The following table gives calculated values for 7 point defects in crystals that contain rubidium: the substitution energy and change in volume per atom, obtained with PBE in Quantum ESPRESSO 7.5.

| crystal | crystal structure | defect | substitution energy (eV) | change in volume (%) |
|---|---|---|---|---|
| Cs2RbF3 | Fmmm | Se-doped, −1.2% biaxial strain in the (110) plane, cell of 30 atoms | 5.0 | 3.4 |
| RbCl | R-3m | Se-doped, +1% biaxial strain in the (111) plane, cell of 32 atoms | 3.3 | 0.9 |
| RbI | rock salt | Se-doped, cell of 32 atoms | 2.6 | -0.8 |
| RbBr | Immm | Ba-doped, +3% biaxial strain in the (110) plane, cell of 32 atoms | 0.7 | 0.8 |
| Rb | bcc | Ba-doped, cell of 32 atoms | 0.5 | -1.0 |
| Rb2Sc2Bi2S | I4/mmm | Sb-doped, cell of 35 atoms | -0.3 | -0.4 |
| Rb2TeS | P3 | Br-doped, cell of 36 atoms | -1.3 | -1.1 |

There is a general trend in the table. When the substitution energy is higher, the change in volume per atom is in most cases larger as well. The trend does not hold for Se-doped RbI and Ba-doped RbBr. Although Se-doped RbI has the higher substitution energy, 2.6 eV compared with 0.7 eV, its change in volume per atom of -0.8 % is smaller than that of Ba-doped RbBr, 0.8 %. Each defect is neutral, and its energy is counted for atoms exchanged with the pure elements.